## Lattice parameter a and band gap across a set of crystals of space group R3m that contain tellurium

The table below lists the lattice parameter a and band gap of 6 crystals of space group R3m that contain tellurium, all calculated with PBEsol in ABINIT.

| crystal | a (Å) | band gap (eV) |
|---|---|---|
| ZnCdTe2 | 4.44 | 0.71 |
| MgTe | 4.56 | 2.37 |
| Hg2TeSe | 4.48 | 0.00 |
| MgCdTe2 | 4.58 | 1.27 |
| Zn2TeSe | 4.14 | 0.49 |
| ZnBeTeSe | 3.98 | 1.42 |

The band gap and the lattice parameter a do not appear to be related in any consistent way for these crystals.